# Results for crystals of space group Pmm2: Poisson's ratio, volume per atom and maximum zone-centre phonon frequency without LO shift

For this part of the work we calculated the Poisson's ratio, volume per atom and maximum zone-centre phonon frequency without LO shift of 10 crystals of space group Pmm2, using MACE-MPA-0 as implemented in MACE 0.3.16, and the results are collected in the table below.

```
crystal      Poisson's ratio  volume per atom (Å³)  max. phonon at Γ, no LO shift (cm⁻¹)
In3Ag3Sb2               0.39                 26.57                                 147.4
SiGe2Pb                 0.32                 26.51                                 293.9
La4Mn3RuSi4             0.28                 21.19                                 289.4
KScZr2O6                0.38                 14.82                                 733.6
ZrTiPb2O6               0.33                 14.73                                 738.6
HfFeCoNi                0.36                 13.85                                 205.2
KLaSn2O6                0.27                 13.82                                 704.5
NiIrSi2                 0.33                 12.64                                 341.5
CoNi6Pt                 0.32                 11.61                                 265.9
Nb7MoN8                 0.29                 10.89                                 597.3
```

The maximum zone-centre phonon frequency without LO shift ranges from 147.4 cm⁻¹ for In3Ag3Sb2 up to 738.6 cm⁻¹ for ZrTiPb2O6. We see no clear relation between the volume per atom and the maximum zone-centre phonon frequency without LO shift in this table. The maximum zone-centre phonon frequency without LO shift of HfFeCoNi and of KLaSn2O6 differs clearly (205.2 cm⁻¹ and 704.5 cm⁻¹) even though their volume per atom is nearly identical (13.85 Å³ and 13.82 Å³).